Computed mean nearest-neighbour distance and density across crystals that contain oxygen

The table below lists the mean nearest-neighbour distance and density of 9 crystals that contain oxygen, all calculated with MACE-MPA-0+D3(BJ) in MACE 0.3.16. The calculations cover every crystal listed, but they don't show whether each one can be made, and some exist only on paper so far.

\begin{tabular}{lrr}
\hline
crystal & mean nearest-neighbour distance (Å) & density (g/cm³) \\
\hline
Si2GeSnO8 (C2) & 1.6739 & 3.41 \\
NaSbO3 (R-3) & 2.0568 & 4.97 \\
LiCoO2 (R-3m) & 1.9853 & 4.92 \\
ZrHfSn2Pb4O12 (Amm2) & 2.1395 & 8.89 \\
Sr2TaGaO6 (I4/m) & 2.1182 & 6.97 \\
MgZn2O3 (Ama2) & 1.9794 & 3.79 \\
RbZr2InO6 (I-42m) & 2.2028 & 5.78 \\
Ti2SnPb3O9 (P4/mmm) & 2.1359 & 8.49 \\
Ba2TaBiO6 (P2\_1/c) & 2.2043 & 7.95 \\
\hline
\end{tabular}

Crystals with a higher density mostly have a larger mean nearest-neighbour distance as well, though the trend is not strict. Not every crystal fits, though. ZrHfSn2Pb4O12 has a density of 8.89 g/cm³ against 7.95 g/cm³ for Ba2TaBiO6, but its mean nearest-neighbour distance, at 2.1395 Å, is smaller than the 2.2043 Å of Ba2TaBiO6. The mean nearest-neighbour distance spans from 1.6739 Å for Si2GeSnO8 up to 2.2043 Å for Ba2TaBiO6.